### Density and volume per atom across crystals that contain selenium

For 11 crystals that contain selenium I calculated the density and volume per atom with PBEsol, using VASP, and collected the results below. The mean atomic mass column isn't a calculated result. It follows directly from the formula.

| crystal | density (g/cm³) | volume per atom (Å³) | mean atomic mass (u) |
|---|---|---|---|
| Hg6Te2Se3S (P3m1) | 7.903 | 30.250 | 144 |
| Zn2Hg6Te6SeS (R3m) | 7.425 | 30.902 | 138 |
| Sn2TeSe (Pmc2_1) | 6.540 | 28.184 | 111 |
| Cu8SeSO2 (F-43m) | 5.523 | 16.319 | 54 |
| Ge3Se2S (I4/mmm) | 5.448 | 20.722 | 68 |
| Zn2Cd2Se3S (Fmm2) | 5.333 | 24.310 | 78 |
| Sb4Se3SI4 (Pm) | 5.291 | 33.047 | 105 |
| ZnCu2SnSeS3 (P1) | 4.996 | 20.206 | 61 |
| MgCu7Se2S6 (P3m1) | 4.675 | 18.192 | 51 |
| Li3SbSe3 (R-3) | 4.054 | 22.206 | 54 |
| K3BaSe2Br (P4/mmm) | 2.980 | 39.200 | 70 |

Of all the crystals here, Cu8SeSO2 has the smallest volume per atom, 16.319 Å³, and K3BaSe2Br the largest, 39.200 Å³. Volume per atom and mean atomic mass tend to move together here. The crystals with a larger volume per atom mostly show a higher mean atomic mass. Compare K3BaSe2Br and Hg6Te2Se3S: K3BaSe2Br has a volume per atom of 39.200 Å³ and Hg6Te2Se3S one of 30.250 Å³, so K3BaSe2Br has the larger volume per atom. Its mean atomic mass is lower, though: 70 u for K3BaSe2Br, 144 u for Hg6Te2Se3S. Mean volume per atom: 18.239 Å³ for the 3 crystals that contain copper, 28.603 Å³ for all others.